**Interlayer binding energy, minimum direct gap and mean nearest-neighbour distance across sheets that contain tellurium**

The interlayer binding energy, minimum direct gap and mean nearest-neighbour distance of 8 sheets that contain tellurium were calculated with r2SCAN+D3(BJ) in GPAW and are gathered in the table that follows.

<table>
<tr><th>crystal</th><th>form</th><th>binding energy of the two layers (J/m²)</th><th>minimum direct gap (eV)</th><th>mean nearest-neighbour distance (Å)</th></tr>
<tr><td>Ga2TeSe</td><td>turned 180°, Te over a hollow</td><td>0.2421</td><td>1.432</td><td>2.497</td></tr>
<tr><td>Bi2Te2Se</td><td>parallel, Te over Te</td><td>0.3118</td><td>0.813</td><td>3.016</td></tr>
<tr><td>HgPbTe2</td><td>parallel, Te over Hg</td><td>0.2537</td><td>0.753</td><td>2.886</td></tr>
<tr><td>Bi2TeSe2</td><td>parallel, Se over Se</td><td>0.1720</td><td>1.444</td><td>2.937</td></tr>
<tr><td>GaInTe2</td><td>parallel, Te over a hollow</td><td>0.2344</td><td>1.335</td><td>2.677</td></tr>
<tr><td>HfTeSe</td><td>turned 180°, Se over Hf</td><td>0.3053</td><td>0.956</td><td>2.739</td></tr>
<tr><td>Bi2Te2S</td><td>parallel, Te over S</td><td>0.2994</td><td>0.937</td><td>3.013</td></tr>
<tr><td>GaInTeSe</td><td>turned 180°, Te over Se</td><td>0.1517</td><td>1.638</td><td>2.628</td></tr>
</table>

- At 0.3118 J/m², the interlayer binding energy of Bi2Te2Se is the highest listed, whereas that of GaInTeSe, at 0.1517 J/m², is the lowest.
- There is a broad tendency for the minimum direct gap to move opposite to the interlayer binding energy, so that a higher interlayer binding energy mostly comes with a smaller minimum direct gap.
- Not every pair follows it, however. For HfTeSe the interlayer binding energy is 0.3053 J/m² and for HgPbTe2 it is 0.2537 J/m², so HfTeSe has the higher interlayer binding energy, but its minimum direct gap of 0.956 eV is larger than the 0.753 eV found for HgPbTe2.
- Separating out the 3 crystals that contain gallium gives a mean interlayer binding energy of 0.2094 J/m² for that group and 0.2684 J/m² for the remainder.